## Calculated band gap and mean nearest-neighbour distance: crystals of space group I-4m2

13 crystals of space group I-4m2, band gap and mean nearest-neighbour distance. All values calculated with PBEsol in ABINIT. These calculations do not show whether all of these crystals can be made. Some exist only on paper.

```
crystal    band gap (eV)  mean nearest-neighbour distance (Å)
HfSi2GeO8           1.63                                 1.70
NbVBi2O8            2.70                                 1.88
BaSrCu4O4           1.51                                 1.96
Sc2InN3             1.88                                 2.10
Be2CdS3             2.61                                 2.18
Al2GaP3             1.45                                 2.37
Al3As2P             1.33                                 2.42
ZrTiS4              0.00                                 2.43
CaGaCuP2            0.00                                 2.56
In2BSb3             0.00                                 2.59
In3As2P             0.00                                 2.60
AlIn2Sb2P           0.20                                 2.63
MgZn2Te3            1.45                                 2.66
```

- Crystals that contain oxygen (3 of them) average 1.95 eV in band gap. The remaining crystals average 0.89 eV.
- The table shows a tendency toward a smaller mean nearest-neighbour distance in crystals with a larger band gap.
- MgZn2Te3 and ZrTiS4 depart from this. The band gap of MgZn2Te3 is larger (1.45 eV against 0.00 eV), but its mean nearest-neighbour distance is larger (2.66 Å against 2.43 Å).